### Poisson's ratio, minimum optical phonon frequency, volume per atom and density for a set of crystals of space group Cmmm that contain tungsten

This table holds calculated Poisson's ratio, minimum optical phonon frequency, volume per atom and density for 8 crystals of space group Cmmm that contain tungsten. The method is MACE-MPA-0, the program MACE.

| crystal | Poisson's ratio | min. optical phonon at Γ (cm⁻¹) | volume per atom (Å³) | density (g/cm³) |
|---|---|---|---|---|
| CoW7 | 0.336 | 98.10 | 15.539 | 17.978 |
| TaW7 | 0.328 | 47.18 | 16.293 | 18.700 |
| YWO4 | 0.321 | 91.13 | 13.641 | 6.832 |
| VW3Si8 | 0.236 | 117.19 | 13.369 | 8.561 |
| NbW3Si8 | 0.232 | 113.08 | 13.683 | 8.789 |
| HfWSi4 | 0.218 | 109.27 | 14.539 | 9.035 |
| NbW3 | 0.330 | 88.65 | 16.526 | 16.188 |
| NbW | 0.351 | 156.86 | 17.007 | 13.510 |

As a rule, where the volume per atom is larger, the Poisson's ratio is higher too. Against this tendency, HfWSi4 has a larger volume per atom than YWO4 (14.539 Å³ against 13.641 Å³) and yet a lower Poisson's ratio (0.218 against 0.321). For YWO4, volume per atom 13.641 Å³ and Poisson's ratio 0.321, for NbW3Si8, 13.683 Å³ and 0.232: close in volume per atom, clearly apart in Poisson's ratio. Averaged over the 3 crystals that contain silicon, the Poisson's ratio is 0.229, against 0.333 for the others.